The density of states near the Fermi level, mean nearest-neighbour distance, formation energy and band gap shown for these 11 crystals that contain magnesium come from PBE calculations run in VASP 6.6.1.

| crystal | DOS within 0.2 eV of the Fermi level (states/eV per atom) | mean nearest-neighbour distance (Å) | formation energy (eV/atom) | band gap (eV) |
|---|---|---|---|---|
| MgPbB4C4 (P2/m) | 0.11 | 1.78 | 0.0717 | 0.000 |
| LuMg2B6 (Cmmm) | 0.19 | 2.03 | -0.3232 | 0.000 |
| MgZnSn2O4 (Pmmm) | 0.27 | 2.17 | -1.2184 | 0.000 |
| Mg4N (Pm-3m) | 0.38 | 2.39 | -0.1929 | 0.000 |
| Mg3Cu3As4 (P-43m) | 0.50 | 2.52 | -0.1607 | 0.000 |
| Mg2ZnPt3 (R-3m) | 0.42 | 2.65 | -0.6617 | 0.000 |
| Mg2Sn2As3 (R3m) | 0.32 | 2.75 | -0.2109 | 0.000 |
| Li2Mg4NiPt (R-3m) | 0.42 | 2.75 | -0.3766 | 0.000 |
| MgAu (CsCl type) | 0.28 | 2.86 | -0.6143 | 0.000 |
| BaMgGe (P4/nmm) | 0.11 | 3.07 | -0.5536 | 0.000 |
| MgZr3 (Cu3Au type) | 1.11 | 3.17 | 0.0179 | 0.000 |

At 0.0717 eV/atom, the formation energy of MgPbB4C4 is the highest in the table. That of MgZnSn2O4, at -1.2184 eV/atom, is the lowest. The formation energy and the density of states near the Fermi level vary here without a clear connection.

Band gaps calculated with PBE are usually smaller than measured ones.